Calculated values of distance to the site's neighbours and density of states near the Fermi level for point defects in crystals that contain boron

Calculations with PBEsol in VASP 6.6.1 were made for 15 point defects in crystals that contain boron, and the distance to the site's neighbours and density of states near the Fermi level obtained from them are listed below.

```
crystal  crystal structure                      defect  mean distance to neighbours (Å)  DOS within 0.4 eV of the Fermi level (states/eV per atom)
RuB2                  Pmmn   N-doped, cell of 24 atoms                            1.539                                                       0.27
WB2               P6_3/mmc                     4.17% N                            1.598                                                       0.38
AlFe2B2               Cmmm                       10% C                            1.655                                                       0.49
B4AsN3                Pmm2  Zn-doped, cell of 32 atoms                            1.903                                                       0.04
FeNiB2                Amm2                      25% Co                            2.114                                                       0.47
Ni2B                I4/mcm                       25% S                            2.207                                                       0.49
CoCuBC                Amm2  Ru-doped, cell of 32 atoms                            2.261                                                       0.54
CoNiB2                Amm2                      25% Au                            2.318                                                       0.40
Ta3B4                 Immm  Zr-doped, cell of 35 atoms                            2.476                                                       0.25
MgHfB4                Pmmm  Cd-doped, cell of 24 atoms                            2.554                                                       0.20
Ti2ReB2             P4/mbm  Cr-doped, cell of 30 atoms                            2.559                                                       0.33
YB2C2               P4/mbm  Ta-doped, cell of 40 atoms                            2.612                                                       0.15
W2B                 I4/mcm  Ti-doped, cell of 24 atoms                            2.748                                                       0.52
TiWBSe               P-6m2   I-doped, cell of 32 atoms                            2.868                                                       0.44
LaIr3B2             P6/mmm                      25% Ba                            3.198                                                       0.29
```

The values of the distance to the site's neighbours spanned the range between N-doped RuB2, with 1.539 Å, and LaIr3B2 with 25% Ba, with 3.198 Å. No clear relation between the density of states near the Fermi level and the distance to the site's neighbours appeared in this table.